I ran PBEsol calculations in GPAW for 12 films with (110) faces, and the table gives the resulting work function and surface energy.

| crystal | crystal structure | film | work function (eV) | surface energy (J/m²) |
|---|---|---|---|---|
| TaC(110) | rock salt | 6.3 Å | 4.27 | 3.65 |
| Co(110) | fcc | 9.8 Å | 4.51 | 2.93 |
| Hf(110) | fcc | 18.7 Å | 3.40 | 1.93 |
| TaAs2(110) | C2/m | 9.3 Å | 5.08 | 1.59 |
| Hf2TiC2O(110) | I4/mmm | 6.8 Å | 3.20 | 1.56 |
| Ag(110) | fcc | 5.7 Å | 4.27 | 1.20 |
| MgCdAg2(110) | Heusler | 4.7 Å | 4.05 | 0.92 |
| InAu(110) | P4/mmm | 13.0 Å | 4.40 | 0.47 |
| ZnCuO2(110) | Pmma | 3.9 Å | 5.19 | 0.42 |
| Na3Bi(110) | Fm-3m | 8.1 Å | 3.58 | 0.41 |
| CdSnSe2(110) | P4/mmm | 8.7 Å | 4.22 | 0.31 |
| InPbTe2(110) | P4/mmm | 6.3 Å | 4.23 | 0.19 |

- Of all the crystals in the table, TaC(110) came out with the highest surface energy, 3.65 J/m², while InPbTe2(110) came out with the lowest surface energy, 0.19 J/m².
- I could not see any clear link between the work function and the surface energy in these results.
- TaC(110) and CdSnSe2(110) had nearly the same work function (4.27 eV and 4.22 eV) but clearly different surface energy: 3.65 J/m² against 0.31 J/m².